For 10 crystals that contain aluminium we calculated the transverse speed of sound, mean nearest-neighbour distance and elastic constant C44 with SevenNet-l3i5 in SevenNet. The values are set out in the following table.

```
crystal,structure,transverse speed of sound (km/s),mean nearest-neighbour distance (Å),C44 (GPa)
Al2Cu3S6,R3,2.3,2.2501,15.15
Al4AsP3,R3m,3.8,2.3871,33.51
Sc3AlCd2O8,R-3m,3.4,2.0550,48.14
Sc3AlO6,R32,4.6,1.9950,83.87
TiTaAl5Co,P4/mmm,2.2,2.7094,41.16
SrAl2PbO6,P4/mmm,2.9,2.0677,64.90
AlGa4InP6,P3m1,3.1,2.4034,30.42
CrAlMo,I4mm,2.9,2.6055,74.95
AlMo3,Fm-3m,2.0,2.7208,35.40
Y2Sc2AlN5,R3m,4.4,2.2778,107.00
```

The mean nearest-neighbour distance ranges from 1.9950 Å for Sc3AlO6 to 2.7208 Å for AlMo3. There is a general tendency for the mean nearest-neighbour distance to be smaller where the transverse speed of sound is higher. Al4AsP3 and SrAl2PbO6 are an exception: the transverse speed of sound of Al4AsP3 is higher (3.8 km/s against 2.9 km/s), but its mean nearest-neighbour distance of 2.3871 Å is larger than that of SrAl2PbO6 (2.0677 Å). Another departure from the trend is seen with AlGa4InP6 and Al2Cu3S6. The transverse speed of sound of AlGa4InP6 is higher than that of Al2Cu3S6 (3.1 km/s against 2.3 km/s), but the mean nearest-neighbour distance of AlGa4InP6 is larger, at 2.4034 Å compared with 2.2501 Å.

Calculations of this kind do not show whether all of these crystals can be made, and some exist only on paper.